For 11 crystals of space group C2/m we calculated the band gap and effective hole mass with PBEsol in GPAW 26.7.0. The values are set out in the following table. The mean atomic mass is derived from the formula, not from the calculations. Band gaps from PBEsol are typically lower than those measured.

```
crystal       mean atomic mass (u)  band gap (eV)  hole mass (mₑ)
K2WO4                         46.6           4.55             3.0
Zr3SiO8                       35.8           2.36             2.6
Li3Cu2Cl5                     32.5           1.60             2.5
Hf3SiO8                       57.6           2.70             2.5
V2ZnO6                        29.3           2.18             1.2
Ba3Nb4Pb3S16                  73.8           1.44             1.2
Ba3Pb3P4S16                   64.2           1.60             0.9
Li2LuBiS4                     65.8           1.88             0.8
Ba2LaAg5S6                    81.8           1.19             0.7
InAg7S4                       83.2           0.53             0.6
Mn3Se2S                       59.1           0.33             0.2
```

For effective hole mass, the extremes are K2WO4 at 3.0 mₑ and Mn3Se2S at 0.2 mₑ, the former being the largest and the latter the smallest in the table. Crystals whose band gap is larger mostly show a larger effective hole mass as well. Li2LuBiS4 and Ba3Nb4Pb3S16 are an exception: the band gap of Li2LuBiS4 is larger (1.88 eV against 1.44 eV), but its effective hole mass of 0.8 mₑ is smaller than that of Ba3Nb4Pb3S16 (1.2 mₑ). The comparison of V2ZnO6 with Li3Cu2Cl5 also runs counter to the pattern. The band gap is larger for V2ZnO6 (2.18 eV against 1.60 eV), whereas the effective hole mass of V2ZnO6 is smaller (1.2 mₑ against 2.5 mₑ). The 6 crystals that contain sulfur have a mean effective hole mass of 0.7 mₑ, against 2.4 mₑ for the remainder.